This table holds change in volume per atom, substitution energy, distance to the site's neighbours and maximum gap near the Fermi level for 9 chlorine-doped crystals. The values come from PBE calculations run in the unnamed code.

| crystal | crystal structure | defect | change in volume (%) | substitution energy (eV) | mean distance to neighbours (Å) | max. gap near the Fermi level (eV) |
|---|---|---|---|---|---|---|
| Mg4Zn3O7 | C2/m | Cl-doped, cell of 42 atoms | 5.17 | 4.6 | 2.429 | 1.818 |
| Ca4P2O | I4/mmm | Cl-doped, cell of 35 atoms | 4.75 | 5.0 | 2.537 | 1.441 |
| Mg3AlGaO6 | R3m | Cl-doped, cell of 44 atoms | 4.30 | 7.0 | 2.215 | 1.896 |
| LiF | rock salt | Cl-doped, cell of 54 atoms | 4.23 | 3.4 | 2.256 | 7.699 |
| TaNO | P2_1/c | Cl-doped, cell of 24 atoms | 4.11 | 5.1 | 2.376 | 1.647 |
| MnO | R-3m | Cl-doped, cell of 28 atoms | 3.75 | 3.4 | 2.523 | 0.854 |
| Al2S3 | P6_1 | Cl-doped, cell of 30 atoms | 1.35 | 1.3 | 2.656 | 3.111 |
| Zn3SeS2 | P3m1 | Cl-doped, cell of 48 atoms | 1.02 | 1.2 | 2.582 | 1.411 |
| MnZn2Te3 | Imm2 | Cl-doped, cell of 36 atoms | 0.13 | 0.2 | 2.879 | 1.233 |

Cl-doped Mg3AlGaO6 tops the table in substitution energy with 7.0 eV, while Cl-doped MnZn2Te3 comes last with 0.2 eV. Crystals with a higher substitution energy mostly have a smaller distance to the site's neighbours. An exception appears with Cl-doped Ca4P2O (substitution energy 5.0 eV, distance to the site's neighbours 2.537 Å) and Cl-doped LiF (substitution energy 3.4 eV, distance to the site's neighbours 2.256 Å): the crystal with the higher substitution energy, Cl-doped Ca4P2O, has the larger distance to the site's neighbours. The 5 crystals that contain oxygen have a mean substitution energy of 5.0 eV. The others average 1.5 eV.